The table lists the Young's modulus, bulk modulus and volume per atom of 9 crystals of three elements, calculated with vdW-DF-C09 in SIESTA.

```
crystal,structure,Young's modulus (GPa),bulk modulus (GPa),volume per atom (Å³)
MgCd2Cl6,P-31m,34.3,26,23.37
ZrSnSe4,P-3m1,62.9,43,25.38
GePb3C2,Imm2,72.1,62,23.12
NiPdTe4,P2/m,79.7,70,23.53
Zn2SeS,R3m,64.5,72,20.70
Zn2SeS,P-4m2,53.5,77,20.71
CdAg2S2,P-3m1,32.1,90,19.18
ScZnGe,P-62m,103.6,91,17.08
Zn3CuO4,Pm-3m,204.2,202,9.49
```

Zn3CuO4 shows the highest bulk modulus, 202 GPa. At the other end, MgCd2Cl6 has the lowest bulk modulus, 26 GPa. There is a tendency for the bulk modulus to be lower where the volume per atom is larger. ZrSnSe4 and MgCd2Cl6 run against this tendency. ZrSnSe4 has the larger volume per atom of the two (25.38 Å³ against 23.37 Å³), yet its bulk modulus is higher (43 GPa against 26 GPa). The 4 crystals that contain zinc have a mean bulk modulus of 110 GPa, compared with 58 GPa for the others.